### Lattice parameter a, maximum atomic spin moment and formation energy of selected crystals of space group P4/nmm that contain gold

Calculated values of lattice parameter a, maximum atomic spin moment and formation energy are tabulated for 7 crystals of space group P4/nmm that contain gold. The method is PBE+U and the program VASP.

```
crystal    a (Å)  max. spin moment of an atom (μB)  formation energy (eV/atom)
GdAuSbAs    4.24                              6.90                       -0.68
GdGa2Au2    4.32                              6.96                       -0.61
EuAl2Au2    4.46                              6.72                       -0.66
GdAu3Ge     6.07                              6.94                       -0.47
EuAu3Si     6.38                              6.73                       -0.57
EuAu3Ge     6.40                              6.74                       -0.52
EuCdAu2Ge   6.46                              6.75                       -0.40
```

Crystals with a higher formation energy mostly have a larger lattice parameter a as well. The tendency does not hold for GdGa2Au2 and EuAl2Au2. Although GdGa2Au2 has the higher formation energy of the two (-0.61 eV/atom, -0.66 eV/atom), its lattice parameter a of 4.32 Å is smaller than the 4.46 Å of EuAl2Au2. The largest lattice parameter a belongs to EuCdAu2Ge (6.46 Å) and the smallest to GdAuSbAs (4.24 Å).